# Surface energy, ionisation energy, band gap and electron affinity of films with (110) faces that contain tellurium

For 9 films with (110) faces that contain tellurium, we calculated the surface energy, ionisation energy, band gap and electron affinity with PBEsol in VASP, and the results are gathered in the table below.

```
crystal            crystal structure    film  surface energy (J/m²)  ionisation energy (eV)  band gap (eV)  electron affinity (eV)
GaAgTe2(110)                   I-42d   4.5 Å                  0.280                     5.6           1.82                    3.78
SiTe2(110)                     I-42d  11.1 Å                  0.471                     5.5           0.96                    4.50
AgInTe2(110)                   I-42d   4.5 Å                  0.270                     5.4           1.56                    3.85
ZnTe(110)                zinc blende   8.6 Å                  0.332                     5.2           1.86                    3.32
GaCuTe2(110)                   I-42d   6.4 Å                  0.377                     4.9           0.22                    4.72
HgTe(110)                zinc blende  14.0 Å                  0.181                     4.8           0.28                    4.55
Sn4Pb2Te3Se3(110)               P2/m  11.3 Å                  0.406                     4.6           0.22                    4.34
CaTe(110)                  rock salt  15.6 Å                  0.690                     4.3           1.26                    3.02
GeSnTe2(110)                  P4/mmm   6.1 Å                  0.175                     4.0           0.35                    3.61
```

Among these crystals, GaCuTe2(110) has the largest electron affinity, at 4.72 eV, and CaTe(110) the smallest electron affinity, at 3.02 eV. Crystals with a larger electron affinity mostly have a smaller band gap, although this is a tendency rather than a strict rule. Not every pair follows this. Although GaAgTe2(110) has a larger electron affinity than CaTe(110) (3.78 eV against 3.02 eV), its band gap is larger (1.82 eV against 1.26 eV). We see the same kind of departure when comparing AgInTe2(110) with GeSnTe2(110). Here AgInTe2(110) has the larger electron affinity, 3.85 eV as opposed to 3.61 eV, and yet its band gap (1.56 eV) is larger than that of GeSnTe2(110) (0.35 eV). Although SiTe2(110) and HgTe(110) share nearly the same electron affinity, 4.50 eV and 4.55 eV, they differ clearly in band gap, which is 0.96 eV for SiTe2(110) and 0.28 eV for HgTe(110).